### Calculated values of outward shift of the neighbours and maximum shift of a host atom for point defects in crystals that contain platinum

We calculated the outward shift of the neighbours and maximum shift of a host atom of 8 point defects in crystals that contain platinum with MEAM, using LAMMPS 22 Jul 2025, and collect the results in the table below.

| crystal | crystal structure | defect | mean outward shift of neighbours (Å) | max. shift of a host atom (Å) |
|---|---|---|---|---|
| VPt3 | Cu3Au type | V vacancy, cell of 31 atoms | -0.01 | 0.01 |
| FePt3 | P4/mmm | Pt vacancy (site 2 of 2), cell of 31 atoms | -0.02 | 0.03 |
| Pt | fcc | Pt vacancy, cell of 26 atoms | -0.04 | 0.04 |
| TiPt3 | Cmmm | Pt vacancy (site 1 of 2), −0.5% biaxial strain in the (110) plane, cell of 31 atoms | -0.02 | 0.04 |
| CuPt | R-3m | Pt vacancy, cell of 31 atoms | -0.03 | 0.05 |
| TiPt8 | I4/mmm | Pt vacancy (next to 10 Pt and 2 Ti), cell of 26 atoms | -0.03 | 0.05 |
| AlPt | P2_13 | Al vacancy, cell of 31 atoms | -0.05 | 0.07 |
| PtMo | WC type | Mo vacancy, −1% biaxial strain in the (0001) plane, cell of 35 atoms | -0.05 | 0.08 |

In general, the maximum shift of a host atom decreases as the outward shift of the neighbours increases, so that a larger outward shift of the neighbours mostly goes with a smaller maximum shift of a host atom. Comparing the Pt vacancy in CuPt and the Pt vacancy in Pt shows a deviation from this behaviour, since the Pt vacancy in CuPt combines a larger outward shift of the neighbours (-0.03 Å against -0.04 Å) with a maximum shift of a host atom that is larger (0.05 Å against 0.04 Å).